Logged here are 8 crystals that contain silicon with their minimum direct gaps, computed at the AM05 level using ABINIT 10.8.3. The geometries used here come from an earlier relaxation with PBEsol. No calculation was needed for the mean atomic mass, which is fixed by the formula.

| crystal | mean atomic mass (u) | minimum direct gap (eV) |
|---|---|---|
| TiSiO4 (Cmcm) | 23.32 | 1.8 |
| Si3GeO8 (C2/m) | 23.74 | 3.8 |
| SiGeO4 (Cmmm) | 27.45 | 3.0 |
| ZrHfSi2O8 (I-4m2) | 37.82 | 5.2 |
| Si4PbC5 (I-4m2) | 37.96 | 0.8 |
| ZrHf2SiO8 (I-4m2) | 50.36 | 4.2 |
| Hf2SiSnO8 (I-4m2) | 52.65 | 3.6 |
| ZnSiSbP (I2_12_12_1) | 61.55 | 0.4 |

No obvious pattern links the mean atomic mass of these crystals to their minimum direct gap. TiSiO4 and Si3GeO8 have almost the same mean atomic mass (23.32 u and 23.74 u), yet their values of minimum direct gap differ clearly: 1.8 eV against 3.8 eV.